Calculated surface energy and mean nearest-neighbour distance of films with (100) faces that contain silicon

The table lists the surface energy and mean nearest-neighbour distance of 16 films with (100) faces that contain silicon, calculated with PBEsol in the unnamed plane-wave code.

| crystal | crystal structure | film | surface energy (J/m²) | mean nearest-neighbour distance (Å) |
|---|---|---|---|---|
| SiGeN2O(100) | P2_1 | 19.2 Å | 1.7 | 1.690 |
| Mg2SiSnN4(100) | I-4 | 7.1 Å | 3.0 | 1.855 |
| CoNiSi2(100) | P2_1 | 8.8 Å | 2.3 | 2.246 |
| CoPtSi2(100) | Pmn2_1 | 6.8 Å | 2.2 | 2.258 |
| Co2Si(100) | Pnma | 7.2 Å | 2.7 | 2.274 |
| NiPdSi2(100) | Pmn2_1 | 5.1 Å | 1.7 | 2.277 |
| ZrNi2Si2(100) | I4/mmm | 5.6 Å | 2.5 | 2.326 |
| CoIrSiGe(100) | P2_1 | 18.4 Å | 1.9 | 2.334 |
| Cd2SiSnP4(100) | I-4 | 5.8 Å | 0.7 | 2.353 |
| YNi2Si2(100) | I4/mmm | 7.9 Å | 2.0 | 2.365 |
| PtSi(100) | Pnma | 8.4 Å | 1.8 | 2.384 |
| HfTiMo2Si4(100) | C2/m | 6.3 Å | 2.5 | 2.429 |
| YMnSi(100) | P4/nmm | 7.8 Å | 1.8 | 2.480 |
| TiSiGe(100) | Fdd2 | 3.7 Å | 1.9 | 2.485 |
| Hf2Si(100) | I4/mcm | 9.8 Å | 2.8 | 2.678 |
| BaSi(100) | Cmcm | 12.3 Å | 0.9 | 2.877 |

The mean nearest-neighbour distance ranges from 1.690 Å for SiGeN2O(100) to 2.877 Å for BaSi(100). Within this set, the mean nearest-neighbour distance shows no consistent dependence on the surface energy.